## Densities of states near the Fermi level of crystals that contain germanium

Using GPAW with local orbitals at the LDA level, we calculated the densities of states near the Fermi level of 6 crystals that contain germanium. The values are listed below. The geometries come from an earlier relaxation with r2SCAN. The mean atomic mass is not a result of the calculations. It follows directly from the chemical formula.

| crystal | structure | mean atomic mass (u) | DOS within 0.2 eV of the Fermi level (states/eV per atom) |
|---|---|---|---|
| GeSn | wurtzite | 96 | 0.042 |
| GeSn | I-4m2 | 96 | 0.120 |
| Pd2Pt2Si3Ge | Pm | 95 | 0.275 |
| CdGe2SnP4 | I-4 | 63 | 0.328 |
| CdCuGe2P4 | I-4 | 56 | 0.476 |
| Co2Ge | P6_3/mmc | 63 | 1.068 |

The density of states near the Fermi level ranges from 0.042 states/eV per atom for GeSn (wurtzite) to 1.068 states/eV per atom for Co2Ge. Crystals with a higher density of states near the Fermi level tend to have a lower mean atomic mass, although the trend is not perfect. Compare Co2Ge with CdCuGe2P4: Co2Ge has the higher density of states near the Fermi level (1.068 states/eV per atom against 0.476 states/eV per atom) but the higher mean atomic mass (63 u against 56 u).

Bear in mind that these calculations say nothing about whether every crystal here can be synthesised. Some are known only as computed structures.